### Crystals with the fluorite structure, transverse speed of sound, Poisson's ratio and lattice parameter a from calculation

We report calculated transverse speed of sound, Poisson's ratio and lattice parameter a for 9 crystals with the fluorite structure. Calculations used PET-OMAD-S in UPET.

| crystal | transverse speed of sound (km/s) | Poisson's ratio | a (Å) |
|---|---|---|---|
| SrI2 | 1.3 | 0.340 | 7.90 |
| PdSn2 | 1.3 | 0.422 | 6.44 |
| IrSn2 | 1.8 | 0.367 | 6.34 |
| RhSn2 | 1.9 | 0.358 | 6.32 |
| TiAl2 | 2.2 | 0.404 | 6.15 |
| SrH2 | 2.7 | 0.245 | 5.79 |
| HgF2 | 0.9 | 0.467 | 5.53 |
| NiSi2 | 3.2 | 0.356 | 5.39 |
| LuH2 | 3.2 | 0.153 | 4.97 |

Crystals with a higher transverse speed of sound tend to have a lower Poisson's ratio. TiAl2 deviates from this trend: its transverse speed of sound (2.2 km/s) exceeds that of SrI2 (1.3 km/s), yet its Poisson's ratio (0.404) is higher than that of SrI2 (0.340).